Worked example: electron affinity, mean nearest-neighbour distance and ionisation energy of single layers

Below are 12 single layers. For each one the electron affinity, mean nearest-neighbour distance and ionisation energy were calculated with PBE+D3(BJ), using VASP.

```
crystal     electron affinity (eV)  mean nearest-neighbour distance (Å)  ionisation energy (eV)
Hf2Se3S                      5.083                                 2.62                     5.6
Sc2CdSe4                     4.123                                 2.56                     5.4
TiSe2                        5.559                                 2.55                     6.1
Ge3SnC4                      2.813                                 1.90                     4.7
Zr2TiSe3S3                   5.311                                 2.51                     5.6
WTeSe                        3.378                                 2.61                     4.8
WMoTe2Se2                    3.556                                 2.61                     4.9
Cu2WSe2S2                    3.934                                 2.30                     5.4
TiSeS                        5.672                                 2.47                     6.1
Mn2CrO6                      7.185                                 1.92                     7.3
WSe2                         3.418                                 2.54                     5.1
TiIrBr6                      4.713                                 2.52                     4.8
```

Mn2CrO6 has the highest ionisation energy in the table, 7.3 eV. The lowest ionisation energy belongs to Ge3SnC4, with 4.7 eV. Sort the crystals by electron affinity. The ionisation energy then mostly grows as well. So a larger electron affinity tends to mean a higher ionisation energy. The trend has exceptions. One is TiIrBr6. Its electron affinity is 4.713 eV, above the 3.418 eV of WSe2. But its ionisation energy, 4.8 eV, is lower than the 5.1 eV of WSe2. Now group the crystals. Those that contain tungsten number 4. Their ionisation energy averages 5.0 eV, against 5.7 eV for the others.